Computed with PBEsol (unnamed code): outward shift of the neighbours, gap between filled and empty levels and defect formation energy for 8 point defects in crystals that contain oxygen.

| crystal | crystal structure | defect | mean outward shift of neighbours (Å) | gap between filled and empty levels (eV) | defect formation energy (eV) |
|---|---|---|---|---|---|
| K2O | antifluorite | O vacancy, cell of 47 atoms | 0.204 | 0.8 | 1.28 |
| YAlIn2O6 | R3 | In-on-Y antisite, cell of 40 atoms | -0.041 | 2.3 | 4.88 |
| Li2VAlO4 | Pmmn | Li-on-V antisite, cell of 32 atoms | 0.105 | 0.0 | -1.96 |
| MgZnO2 | P3m1 | Mg-on-Zn antisite, cell of 36 atoms | -0.005 | 1.9 | -2.37 |
| KLi4NbO5 | P-1 | O vacancy (site 3 of 5), cell of 43 atoms | 0.051 | 1.1 | 6.40 |
| SiGeO4 | Cmmm | Ge-on-Si antisite, cell of 24 atoms | 0.068 | 3.0 | 3.18 |
| SiGe3O8 | C2 | Si-on-Ge antisite (site 1 of 2), cell of 24 atoms | -0.123 | 4.0 | -3.49 |
| K3TaO8 | I-42m | K vacancy (4-fold site), cell of 23 atoms | 0.030 | 0.0 | 4.00 |

The defect formation energy ranges from -3.49 eV for the Si-on-Ge antisite in SiGe3O8 to 6.40 eV for the O vacancy in KLi4NbO5. I see no consistent link between the gap between filled and empty levels and the defect formation energy in these data. The defect formation energy averages 3.89 eV over the 3 crystals that contain potassium and 0.05 eV over the rest.